For 6 crystals of space group R-3m that contain arsenic, we calculated the c-axis thermal expansion coefficient at 300 K and bulk modulus with PBEsol, using VASP. The results are given below.

| crystal | c-axis thermal expansion coefficient at 300 K (×10⁻⁶/K) | bulk modulus (GPa) |
|---|---|---|
| K4ZnAs2 | 12 | 16.6 |
| K4CdAs2 | 10 | 16.0 |
| Ca2AsI | 26 | 33.9 |
| Al2AsP | 10 | 98.0 |
| K3Cu3As2 | 9 | 28.0 |
| As | 22 | 56.5 |

- Values of the bulk modulus lie between 16.0 GPa, for K4CdAs2, and 98.0 GPa, for Al2AsP.
- Ordering the crystals by bulk modulus does not produce a recognizable trend in the c-axis thermal expansion coefficient at 300 K.
- The 3 crystals that contain potassium have a mean bulk modulus of 20.2 GPa, compared with 62.8 GPa for the others.